### Point defects in crystals that contain titanium and their maximum atomic spin moment and maximum gap near the Fermi level

This table gives calculated maximum atomic spin moment and maximum gap near the Fermi level for 11 point defects in crystals that contain titanium. All values come from PBEsol calculations that we run in GPAW.

| crystal | crystal structure | defect | max. spin moment of an atom (μB) | max. gap near the Fermi level (eV) |
|---|---|---|---|---|
| Mg4TiN4 | P-43m | 25% C | 0.22 | 1.1 |
| Mg4TiSiO8 | P3m1 | 12.5% F | 0.73 | 4.2 |
| Hf3TiO8 | I-42m | F interstitial, cell of 25 atoms | 0.31 | 2.0 |
| TiPtSn | half-Heusler | V-doped, cell of 24 atoms | 1.26 | 0.5 |
| HfTi2SiO8 | Pm | 6.25% F | 0.27 | 2.0 |
| TiSiO4 | F-43m | Ti interstitial, cell of 25 atoms | 1.40 | 3.2 |
| HfTi3O8 | P2 | 6.25% F | 0.29 | 2.8 |
| TiMnO3 | R-3 | Mn vacancy, cell of 39 atoms | 4.15 | 0.6 |
| TiGeO3 | – | 25% Sb, sheet | 0.26 | 1.7 |
| CaTiO3 | cubic perovskite | Ti-on-Ca antisite, cell of 40 atoms | 1.29 | 1.8 |
| HfTiAl4O10 | Amm2 | Al vacancy (site 1 of 2), cell of 47 atoms | 0.39 | 2.4 |

The largest maximum gap near the Fermi level we find is that of Mg4TiSiO8 with 12.5% F, 4.2 eV, and the smallest maximum gap near the Fermi level is that of V-doped TiPtSn, 0.5 eV. Sorting the crystals by maximum atomic spin moment does not bring the maximum gap near the Fermi level into any clear order. Taking the 3 crystals that contain silicon as one group, we obtain a mean maximum gap near the Fermi level of 3.1 eV. The other crystals give 1.6 eV.